**Table of effective electron mass and formation energy for crystals that contain tellurium**

For 13 crystals that contain tellurium, the effective electron mass and formation energy given here come from rVV10 calculations run in the unnamed plane-wave code.

| crystal | electron mass (mₑ) | formation energy (eV/atom) |
|---|---|---|
| WMo3Te6Se2 (P3m1) | 0.87 | −0.22 |
| Mo4Te5S3 (Cm) | 0.68 | −0.45 |
| Te2C (rutile) | 0.57 | 1.10 |
| ScSiTe3 (P-31m) | 0.52 | −0.64 |
| W2Te3S (Cm) | 0.51 | −0.17 |
| MoTe4Br (P-1) | 0.48 | −0.26 |
| ScInTe3 (Cmc2_1) | 0.43 | −0.71 |
| Y2Bi2Te3S3 (Pm) | 0.37 | −1.02 |
| GeSnTeSe (Pm) | 0.21 | −0.25 |
| GeAs2Te2S2 (R3m) | 0.14 | −0.13 |
| TeSe11 (C2) | 0.12 | 0.00 |
| SiBiTe3 (R-3) | 0.10 | −0.16 |
| PbAs2Te2O2 (R-3m) | 0.07 | −0.44 |

WMo3Te6Se2 has the largest effective electron mass in the table (0.87 mₑ), and PbAs2Te2O2 has the smallest effective electron mass (0.07 mₑ). Sorting by effective electron mass does not bring the formation energies into any clear order. For the 3 crystals that contain molybdenum, the mean effective electron mass comes to 0.68 mₑ, while the other crystals give 0.30 mₑ.